**Crystals of space group P4/mmm: calculated transverse speed of sound and Young's modulus**

The table below lists the transverse speed of sound and Young's modulus of 10 crystals of space group P4/mmm, calculated with PBEsol in VASP.

```
crystal,transverse speed of sound (km/s),Young's modulus (GPa)
SrCaNb2O6,3.8,205.3
AlCo2Ir,3.2,314.1
Ca2TeS,2.9,76.4
ZnCuO2,2.8,155.0
CsNaI2,1.2,13.9
Mg2AsH,3.6,100.8
Ta3In,2.3,207.8
TiZnIr2,2.5,244.8
ZrGeN2,3.5,217.3
NbMo5,3.4,304.8
```

Young's modulus ranges from 13.9 GPa for CsNaI2 up to 314.1 GPa for AlCo2Ir. There is no evident trend linking Young's modulus to transverse speed of sound in the data below.